Table of formation energy and band gap for crystals that contain cadmium

All values in the table come from PBE+D3(BJ) calculations in VASP 6.6.1, and they cover the formation energy and band gap of 8 crystals that contain cadmium.

<table>
<tr><th>crystal</th><th>structure</th><th>formation energy (eV/atom)</th><th>band gap (eV)</th></tr>
<tr><td>Cd3As2</td><td>Pn-3m</td><td>0.1514</td><td>0.0</td></tr>
<tr><td>CdGeS3</td><td>R3m</td><td>−0.2749</td><td>0.0</td></tr>
<tr><td>CdCu2SnSe4</td><td>C2</td><td>−0.2142</td><td>0.0</td></tr>
<tr><td>CdTe5</td><td>Pmna</td><td>0.0766</td><td>0.0</td></tr>
<tr><td>CdSnBr6</td><td>R3</td><td>−0.9611</td><td>1.8</td></tr>
<tr><td>CdHgBr2Cl2</td><td>P2_1/m</td><td>−0.8826</td><td>2.0</td></tr>
<tr><td>CdSbTe3</td><td>C2/m</td><td>0.0100</td><td>0.0</td></tr>
<tr><td>Ca2CdSnH8</td><td>P4mm</td><td>−0.1220</td><td>0.0</td></tr>
</table>

Where the formation energy is higher, the band gap tends to be smaller. CdHgBr2Cl2 and CdSnBr6 go the other way. The formation energy is −0.8826 eV/atom for CdHgBr2Cl2 and −0.9611 eV/atom for CdSnBr6, so higher for CdHgBr2Cl2, but the band gap of CdHgBr2Cl2 is larger, 2.0 eV against 1.8 eV. As usual for PBE+D3(BJ), expect these band gaps to be smaller than measured ones. Whether all of these crystals can be made is not something these calculations tell us. Some are known only on paper.